Calculations with PBEsol in VASP gave the mean nearest-neighbour distance, net spin moment per atom and band gap of the 11 crystals that contain oxygen in this table.

| crystal | structure | mean nearest-neighbour distance (Å) | net moment per atom (μB) | band gap (eV) |
|---|---|---|---|---|
| LiMnPO4 | I-4 | 1.68 | 0.71 | 2.441 |
| SrEuTi2O6 | I-42m | 2.07 | 0.68 | 0.000 |
| Cr2AlGaO6 | R3 | 1.91 | 0.60 | 1.504 |
| YCrO3 | cubic perovskite | 2.04 | 0.59 | 0.000 |
| BaSrRu2O6 | Pmma | 2.10 | 0.32 | 0.000 |
| Ce2AuO4 | I4/mmm | 2.24 | 0.24 | 0.000 |
| TiTaO4 | P4/mmm | 2.11 | 0.16 | 0.000 |
| YTiAl2O6 | P4/mmm | 1.96 | 0.10 | 0.000 |
| Zn4CuO5 | I-4m2 | 1.97 | 0.10 | 0.000 |
| PrCrO3 | cubic perovskite | 2.06 | 0.00 | 0.000 |
| LiFeO2 | C2/m | 1.94 | 0.00 | 0.000 |

The largest mean nearest-neighbour distance belongs to Ce2AuO4, at 2.24 Å, and the smallest mean nearest-neighbour distance to LiMnPO4, at 1.68 Å. As a tendency, the band gap is smaller where the mean nearest-neighbour distance is larger.